## Crystals that contain oxygen: densities of states near the Fermi level

The entries in the table are the densities of states near the Fermi level of 17 crystals that contain oxygen, computed with LAK in VASP 6.6.1. The crystal structures used here had been relaxed beforehand with r2SCAN. The mean atomic mass in the table is not a result of the calculations but follows directly from the chemical formula.

| crystal | mean atomic mass (u) | DOS within 0.2 eV of the Fermi level (states/eV per atom) |
|---|---|---|
| TiWO4 (Cmmm) | 49 | 0.60 |
| CuPdO2 (R-3m) | 50 | 0.79 |
| SrNbAl2O6 (I-42m) | 33 | 0.36 |
| HfNbO4 (R-3m) | 56 | 0.99 |
| MnFeBi2O6 (R-3) | 62 | 0.30 |
| CoPdO2 (R-3m) | 49 | 0.12 |
| TaSeO (Cmmm) | 92 | 0.40 |
| BaSrZrNbO6 (Pmmm) | 51 | 0.27 |
| KLaRu2O6 (I-42m) | 48 | 0.28 |
| LaFeAsO (P4/nmm) | 71 | 0.51 |
| SnAsO4 (I-4m2) | 43 | 0.13 |
| PdPb2O3 (Immm) | 95 | 0.07 |
| ZrNbO4 (R-3m) | 41 | 1.05 |
| TiNbO4 (Cmmm) | 34 | 0.56 |
| RhIrO4 (Cmmm) | 60 | 0.51 |
| Sr2NbPbO6 (P4/mmm) | 57 | 0.08 |
| LaNbAlPbO6 (F-43m) | 56 | 0.54 |

The density of states near the Fermi level ranges from 0.07 states/eV per atom for PdPb2O3 to 1.05 states/eV per atom for ZrNbO4. For these crystals, the density of states near the Fermi level and the mean atomic mass appear to be unrelated. Averaged over the 3 crystals that contain lead, the density of states near the Fermi level is 0.23 states/eV per atom. For the remaining crystals the mean is 0.49 states/eV per atom.